Mean nearest-neighbour distance and lattice parameter c across crystals of space group Pc that contain selenium

Each of the 15 crystals of space group Pc that contain selenium below appears with its mean nearest-neighbour distance and lattice parameter c. The values come from calculations with PET-MAD-S 1.6 in UPET.

```
crystal        mean nearest-neighbour distance (Å)  c (Å)
ZnSe2C2                                      1.833   6.94
GeSeS                                        2.278   6.22
Pd2TeSeS2                                    2.333   8.20
Cu3AsSe4                                     2.377   7.30
CdCu2SnSe2S2                                 2.377   8.07
Ru2SnSeS2                                    2.378   6.20
Al2CuAgSe4                                   2.427   6.84
ZnCd2HgSe4                                   2.554   7.37
HfWSe4                                       2.576   6.64
ZrWSe4                                       2.578   6.65
HfTiSe4                                      2.578   6.49
ZnCd2HgTe2Se2                                2.612   7.63
ZrHfSe4                                      2.656   6.49
HfSnSe4                                      2.675   6.72
SnPbTeSe                                     2.924   7.48
```

Across the table, the lattice parameter c and the mean nearest-neighbour distance appear unrelated.